Computed volume per atom and band gap for crystals of space group C2/m that contain gallium

In this section I turn to 9 crystals of space group C2/m that contain gallium. Their volume per atom and band gap, as listed below, come from calculations with r2SCAN that I carried out in VASP 6.6.1. The mean atomic mass is derived from the formula of each crystal and not from the calculations.

```
crystal    volume per atom (Å³)  band gap (eV)  mean atomic mass (u)
AlGaS3                     18.9            2.1                    39
AlGaSe3                    22.4            0.8                    67
AlGa                       16.5            0.0                    48
Ti3Al2Ga                   15.8            0.0                    45
GaIn2Te3                   28.7            0.0                   114
AlGa2Sb3                   23.1            0.0                    89
LaSc6GaN8                  12.2            0.0                    37
AlGaTe3                    29.1            0.0                    96
Y2Sc2GaN5                  12.5            0.9                    41
```

- Of the crystals in the table, AlGaTe3 has the largest volume per atom, 29.1 Å³, and LaSc6GaN8 the smallest, 12.2 Å³.
- Looking down the table, I see that the crystals with a larger volume per atom mostly show a higher mean atomic mass too.
- A counterexample: AlGaS3 (volume per atom 18.9 Å³, mean atomic mass 39 u) and Ti3Al2Ga (volume per atom 15.8 Å³, mean atomic mass 45 u). The volume per atom of AlGaS3 is larger, yet its mean atomic mass is lower.
- Along AlGaS3 18.9 Å³, AlGaSe3 22.4 Å³, AlGaTe3 29.1 Å³, with one element replaced by the next one down its group each time, the volume per atom increases without interruption.